## Numerical experiment: effective electron mass, minimum optical phonon frequency and minimum direct gap of crystals of three elements

Recorded below are the effective electron mass, minimum optical phonon frequency and minimum direct gap of 6 crystals of three elements. Every value was calculated with PBEsol using VASP 6.6.1.

```
crystal,structure,electron mass (mₑ),min. optical phonon at Γ (cm⁻¹),minimum direct gap (eV)
Cu4NCl,P-43m,0.154,-28.55,0.879
Na7AgO4,R-3m,0.459,-85.19,1.096
Ge2SnN4,P2_1/m,0.187,76.31,1.156
MgSiP2,Pna2_1,0.536,85.54,1.800
K6SeS2,I4/mmm,0.340,56.09,2.252
ZnAl2S4,spinel,0.408,121.51,2.401
```

On the whole, the minimum direct gap is larger where the minimum optical phonon frequency is higher. Cu4NCl and Na7AgO4 do not fit the pattern. With -28.55 cm⁻¹, Cu4NCl has a higher minimum optical phonon frequency than Na7AgO4 with -85.19 cm⁻¹, yet the minimum direct gap of Cu4NCl (0.879 eV) is smaller than that of Na7AgO4 (1.096 eV). The minimum direct gap ranges from 0.879 eV for Cu4NCl to 2.401 eV for ZnAl2S4. Any negative phonon frequency in the table is to be read as an imaginary frequency. It indicates that the structure is unstable in this form.